This memo covers 7 crystals that contain gallium. For each one the table gives elastic constant C33 and mean nearest-neighbour distance, as calculated with MACE-MPA-0 in MACE.

```
crystal            C33 (GPa)  mean nearest-neighbour distance (Å)
LiMgGa2Ge2 (P3m1)         61                               2.6950
GaIn3Pt2 (P-4m2)         110                               2.7458
GaCd2Ni3 (P4/mmm)        138                               2.6040
Ga2AsP (R3m)             140                               2.4079
ScGa4InN6 (P3m1)         262                               1.9875
YSc2GaN4 (P4/mmm)        364                               2.1287
Sc3AlGaN5 (R3m)          445                               2.1675
```

In most cases a larger mean nearest-neighbour distance goes along with a lower elastic constant C33. Sc3AlGaN5 and ScGa4InN6 are a case where it does not hold. Sc3AlGaN5 has 2.1675 Å for mean nearest-neighbour distance and ScGa4InN6 has 1.9875 Å, yet the elastic constant C33 of Sc3AlGaN5 is higher, at 445 GPa against 262 GPa.